# Calculated density and volume per atom for crystals that contain lead

The numbers in this table are calculated, not measured: density and volume per atom for 9 crystals that contain lead, from r2SCAN+rVV10+SOC runs in the unnamed code. The mean atomic mass doesn't depend on the calculations at all. It follows from the formula.

| crystal | structure | mean atomic mass (u) | density (g/cm³) | volume per atom (Å³) |
|---|---|---|---|---|
| PbH9C3Cl | P2_1/m | 21 | 2.967 | 11.505 |
| Hg3PbSe4 | P-43m | 141 | 7.507 | 31.102 |
| HgPb3Se4 | P-43m | 142 | 6.486 | 36.419 |
| HgPbSe2 | P-4m2 | 141 | 6.982 | 33.636 |
| PbSb2O6 | P-31m | 61 | 6.956 | 14.502 |
| CdPbAs2 | I-42d | 117 | 6.630 | 29.394 |
| PbSe | zinc blende | 143 | 6.045 | 39.307 |
| PbSe | Cmcm | 143 | 8.378 | 28.360 |
| PbSb2Te2S2 | R-3m | 110 | 6.338 | 28.819 |

- On the whole, crystals with a larger volume per atom also have a higher mean atomic mass, though not every pair follows this.
- Not every pair follows it. For Hg3PbSe4 the volume per atom is 31.102 Å³ and for PbSe (Cmcm) it is 28.360 Å³, but the mean atomic mass of Hg3PbSe4 (141 u) is lower than that of PbSe (Cmcm) (143 u).
- Of all crystals in the table, PbSe (zinc blende) has the largest volume per atom (39.307 Å³) and PbH9C3Cl the smallest volume per atom (11.505 Å³).
- If we group the 5 crystals that contain selenium on their own, their volume per atom averages 33.765 Å³. The others average 21.055 Å³.